The values below were calculated, not measured. They cover formation energy, minimum direct gap, density and mean nearest-neighbour distance for 10 crystals that contain lead and were obtained with r2SCAN+rVV10 in VASP 6.6.1.

| crystal | formation energy (eV/atom) | minimum direct gap (eV) | density (g/cm³) | mean nearest-neighbour distance (Å) |
|---|---|---|---|---|
| HfPbO3 (cubic perovskite) | -2.8805 | 2.9 | 10.4 | 2.2247 |
| Sc2PbB2O7 (R32) | -2.8274 | 4.5 | 3.6 | 1.6043 |
| SiPb5O8 (P-1) | -1.5751 | 2.7 | 9.2 | 1.9907 |
| MgPbSe2 (Cm) | -0.8549 | 1.3 | 6.0 | 2.6578 |
| Pb8Se7S (Pmmm) | -0.6977 | 0.5 | 8.2 | 3.0380 |
| ZnPbSe2 (P-6m2) | -0.4793 | 0.6 | 5.8 | 2.5804 |
| ZnPbTeSe (P3m1) | -0.4469 | 1.6 | 6.0 | 2.6314 |
| Pb4As2Te2S5 (R-3m) | -0.4466 | 0.4 | 6.8 | 2.8796 |
| HgPbSe2 (Cm) | -0.3098 | 1.1 | 8.1 | 2.6821 |
| GePbSe2 (P4mm) | -0.2287 | 0.9 | 6.9 | 2.7639 |

The largest minimum direct gap was found for Sc2PbB2O7, at 4.5 eV. The smallest minimum direct gap was that of Pb4As2Te2S5, at 0.4 eV. Where the minimum direct gap was larger, the mean nearest-neighbour distance was mostly smaller. MgPbSe2 and ZnPbSe2 did not fit the tendency. MgPbSe2 had the larger minimum direct gap, 1.3 eV against 0.6 eV, and still the larger mean nearest-neighbour distance, 2.6578 Å against 2.5804 Å. The 3 crystals that contain oxygen had a mean minimum direct gap of 3.4 eV, the others one of 0.9 eV.